The table below lists the longitudinal speed of sound, density and shear modulus of 7 crystals that contain indium. All values were calculated with PET-OMAD-S using UPET 0.3.1.

```
crystal     structure  longitudinal speed of sound (km/s)  density (g/cm³)  shear modulus (GPa)
InP         NiAs type                               4.278            5.836                22.77
In2SbAs          Pmm2                               3.599            5.655                20.49
Al2GaIn2N5      I-4m2                               6.884            5.618                76.32
In6Sb3As2P       P31m                               3.650            5.545                20.25
InTlTeS4          I-4                               2.537            5.242                11.79
InP          wurtzite                               4.662            4.761                29.91
Al2InSb2As       P3m1                               4.216            4.701                25.13
```

The shear modulus and the longitudinal speed of sound are broadly related in the same sense, a higher shear modulus usually going with a higher longitudinal speed of sound. The tendency does not hold for In2SbAs and In6Sb3As2P. Here In2SbAs has the higher shear modulus (20.49 GPa, against 20.25 GPa for In6Sb3As2P), but its longitudinal speed of sound, 3.599 km/s, is lower than the 3.650 km/s found for In6Sb3As2P. Among the crystals listed, Al2GaIn2N5 has the highest longitudinal speed of sound, at 6.884 km/s, whereas the lowest longitudinal speed of sound, 2.537 km/s, belongs to InTlTeS4.

The calculations do not establish that every one of these crystals can be made, and a number of them exist only on paper.